Crystals that contain titanium: c-axis product of resistivity and mean free path and Debye temperature

Calculations with PBEsol in Quantum ESPRESSO supply the c-axis product of resistivity and mean free path and Debye temperature of the 8 crystals that contain titanium shown below.

<table>
<tr><th>crystal</th><th>structure</th><th>c-axis product of resistivity and mean free path (×10⁻¹⁶ Ω m²)</th><th>elastic Debye temperature (K)</th></tr>
<tr><td>TiNb2</td><td>CdI2 type</td><td>5.939</td><td>299</td></tr>
<tr><td>TiMo3</td><td>P4/mmm</td><td>5.944</td><td>400</td></tr>
<tr><td>TiW2</td><td>CdI2 type</td><td>7.242</td><td>328</td></tr>
<tr><td>TiCu</td><td>P4/nmm</td><td>13.859</td><td>447</td></tr>
<tr><td>TiRu</td><td>CsCl type</td><td>14.646</td><td>498</td></tr>
<tr><td>TiVN</td><td>P4/nmm</td><td>17.624</td><td>730</td></tr>
<tr><td>HfTiC2</td><td>P4/mmm</td><td>23.617</td><td>655</td></tr>
<tr><td>TiMoN2</td><td>P-6m2</td><td>58.651</td><td>861</td></tr>
</table>

At the upper end of the range in c-axis product of resistivity and mean free path stands TiMoN2, with 58.651 ×10⁻¹⁶ Ω m². At the lower end stands TiNb2, with 5.939 ×10⁻¹⁶ Ω m². As a rule, the Debye temperature and the c-axis product of resistivity and mean free path rise together in this table, although individual crystals may depart from this. An exception is found in TiMo3 and TiW2. The Debye temperature of TiMo3 is higher (400 K against 328 K), but its c-axis product of resistivity and mean free path, at 5.944 ×10⁻¹⁶ Ω m², is smaller than that of TiW2, at 7.242 ×10⁻¹⁶ Ω m².